I ran PBEsol calculations in FLEUR for 15 crystals that contain potassium, and the table collects their band gaps. All structures come from an earlier relaxation with r2SCAN. The mean atomic mass column comes from the chemical formula alone.

```
crystal	structure	band gap (eV)	mean atomic mass (u)
K2S	antifluorite	2.277	36.8
KAgCl2	P-3m1	2.483	54.5
KSbO3	R-3	2.962	41.8
K2NaAlF6	Fm-3m	7.150	24.2
KPb3	R-3m	0.000	165.2
KNbO3	cubic perovskite	1.504	36.0
KIn6Ag4	P-6m2	0.000	105.4
KF	rock salt	6.109	29.0
KSnAs	P6_3mc	0.344	77.6
K2Pb3P	R-3m	0.000	121.8
K2CuSb	Cmcm	1.052	65.9
K3P	P6_3/mmc	0.231	37.1
K3NaCuCl6	R-3m	0.000	37.9
K2NiF6	Fm-3m	1.688	27.9
KZn2	cubic Laves	0.000	56.6
```

Sorting by band gap puts the crystals roughly, but not exactly, in order of falling mean atomic mass. One exception is KSbO3: its band gap is larger than that of KNbO3 (2.962 eV against 1.504 eV), yet its mean atomic mass is higher (41.8 u against 36.0 u). The 3 crystals that contain fluorine have a mean band gap of 4.982 eV. The others average 0.904 eV.